Each row holds one of 6 crystals of space group P4mm that contain germanium. The columns give the net spin moment per atom, lattice parameter a and degree of spin polarisation near the Fermi level, calculated with PBEsol in the unnamed code.

| crystal | net moment per atom (μB) | a (Å) | degree of spin polarisation (%) |
|---|---|---|---|
| FeCo3Ni3Ge | 0.9 | 3.5150 | 36.83 |
| V2Mn2SiGe | 0.5 | 3.4271 | 45.35 |
| FeNi3Ir3Ge | 0.4 | 3.7416 | 1.16 |
| Zn3FeNi3Ge | 0.4 | 3.5718 | 30.35 |
| Ni2Ru2SiGe | 0.2 | 3.5006 | 21.69 |
| Sc2V2SiGe | 0.1 | 3.7099 | 0.93 |

The lattice parameter a and the degree of spin polarisation near the Fermi level tend to move in opposite directions. Where the lattice parameter a is larger, the degree of spin polarisation near the Fermi level is mostly lower. Against the trend, the degree of spin polarisation near the Fermi level of FeCo3Ni3Ge is higher than that of Ni2Ru2SiGe, at 36.83 % against 21.69 %. This holds although the lattice parameter a of FeCo3Ni3Ge is larger, at 3.5150 Å against 3.5006 Å. The largest value of the lattice parameter a is 3.7416 Å, for FeNi3Ir3Ge. The smallest is 3.4271 Å, for V2Mn2SiGe.